## Values of minimum direct gap and minimum optical phonon frequency in a set of crystals that contain copper

The table lists the minimum direct gap and minimum optical phonon frequency of 10 crystals that contain copper, calculated with PBE in Quantum ESPRESSO 7.5.

| crystal | minimum direct gap (eV) | min. optical phonon at Γ (cm⁻¹) |
|---|---|---|
| CuAgO (Cmme) | 0.33 | 28.5 |
| LiCuIBr (R3m) | 1.19 | 31.2 |
| YCuO2 (P6_3/mmc) | 2.70 | 39.1 |
| CuBiSeO (P4/nmm) | 0.29 | 41.6 |
| LaCuSeO (P4/nmm) | 1.49 | 47.5 |
| BaCu2O2 (I4_1/amd) | 1.40 | 49.8 |
| LaInCu2O4 (C2/m) | 1.17 | 69.8 |
| TaCu3Se4 (P-43m) | 2.03 | 71.8 |
| Cu3AgO2 (R-3m) | 0.80 | 80.5 |
| Cu3N (ReO3 type) | 0.73 | 87.8 |

Values of minimum optical phonon frequency range from 28.5 cm⁻¹ for CuAgO to 87.8 cm⁻¹ for Cu3N. No clear trend connects minimum direct gap with minimum optical phonon frequency in this set.